For 12 films with (001) faces, the minimum direct gap, electron affinity and ionisation energy were calculated at the HSE06 level using VASP. The results are collected in the following table. The geometries used here come from an earlier relaxation with PBE.

```
crystal	crystal structure	film	minimum direct gap (eV)	electron affinity (eV)	ionisation energy (eV)
Ge(001)	P4_32_12	5.4 Å, H-capped	2.62	3.128	5.6
Li2HIO(001)	Pnma	13.2 Å	4.77	1.754	6.5
TlI(001)	rock salt	14.2 Å	3.23	2.628	5.9
Hg2As3I(001)	C2/c	4.2 Å	2.16	3.532	5.5
Rb2KF3(001)	–	8 Å, Rb at the surface	6.20	0.837	6.9
NaBiO2(001)	C2/c	9.6 Å	2.95	2.366	5.3
Zr3Ti3Se4O8(001)	–	8 Å, Se at the surface	1.93	4.802	6.7
AlPO4(001)	P2_1	9.0 Å	5.52	3.629	9.1
NaLuO2(001)	I4_1/amd	5.0 Å	4.09	1.513	5.6
TiS2(001)	Fd-3m	9.8 Å	0.94	5.496	6.4
PbS(001)	rock salt	9.0 Å	1.54	3.345	4.9
LiCl(001)	rock salt	15.4 Å	7.10	1.004	8.1
```

Crystals with a larger minimum direct gap tend to have a smaller electron affinity. An exception: AlPO4(001) has a larger minimum direct gap than NaBiO2(001) (5.52 eV and 2.95 eV), but the electron affinity of AlPO4(001), 3.629 eV, is larger than that of NaBiO2(001), 2.366 eV.